Summary of density of states near the Fermi level and volume per atom for crystals of space group Pm-3n

For 10 crystals of space group Pm-3n we calculated the density of states near the Fermi level and volume per atom with r2SCAN, running GPAW 26.7.0, and the results are summarised below.

\begin{tabular}{lrr}
\hline
crystal & DOS within 0.2 eV of the Fermi level (states/eV per atom) & volume per atom (Å³) \\
\hline
V3Pt & 1.4 & 13.9 \\
Zr3Sn & 1.3 & 22.3 \\
Ti3Pt & 1.2 & 15.9 \\
Zr3Au & 1.0 & 20.9 \\
Ti3Au & 0.9 & 16.5 \\
Ta & 0.8 & 18.6 \\
V3Co & 0.6 & 12.4 \\
Nb3Ir & 0.6 & 17.1 \\
Mo3Ge & 0.5 & 15.0 \\
W & 0.3 & 16.2 \\
\hline
\end{tabular}

Of these crystals, Zr3Sn has the largest volume per atom, at 22.3 Å³, whilst V3Co has the smallest volume per atom, at 12.4 Å³. We see no obvious link between volume per atom and density of states near the Fermi level in this set. Ti3Au and W have nearly the same volume per atom (16.5 Å³ and 16.2 Å³) but clearly different densities of states near the Fermi level (0.9 states/eV per atom and 0.3 states/eV per atom).